## Table of energy above the bulk and effective electron mass for sheets that contain sulfur

Listed are 13 sheets that contain sulfur with their energy above the bulk and effective electron mass, all calculated with r2SCAN+D3(BJ) as implemented in VASP 6.6.1.

| crystal | form | energy above the bulk (J/m²) | electron mass (mₑ) |
|---|---|---|---|
| BiSbS2I2 | single layer | 0.38 | 0.311 |
| GaS | 2 layers | 0.28 | 0.509 |
| ZrSeS | 3 layers | 0.36 | 0.487 |
| SnS2 | 2 layers | 0.29 | 0.386 |
| Mo4Se7S | 2 layers | 0.45 | 0.537 |
| WMoTe2S2 | 3 layers | 0.42 | 0.469 |
| InS | 3 layers | 0.26 | 0.223 |
| ZrPtSe2S2 | single layer | 0.39 | 0.396 |
| In4Se3S | single layer | 0.25 | 0.215 |
| ZrHf2TiS8 | 2 layers | 0.37 | 0.598 |
| In2SeS | 4 layers | 0.26 | 0.187 |
| Cu2SO4 | single layer | 0.61 | 0.876 |
| Hf2SnS6 | single layer | 0.30 | 0.471 |

The effective electron masses span 0.187 mₑ (In2SeS) to 0.876 mₑ (Cu2SO4). Where the effective electron mass is larger, the energy above the bulk is mostly higher too. The tendency does not hold for GaS and BiSbS2I2. With a larger effective electron mass (0.509 mₑ against 0.311 mₑ), GaS still has a lower energy above the bulk (0.28 J/m² against 0.38 J/m²). For the 3 crystals that contain indium, the mean effective electron mass comes to 0.208 mₑ, while the other crystals give 0.504 mₑ.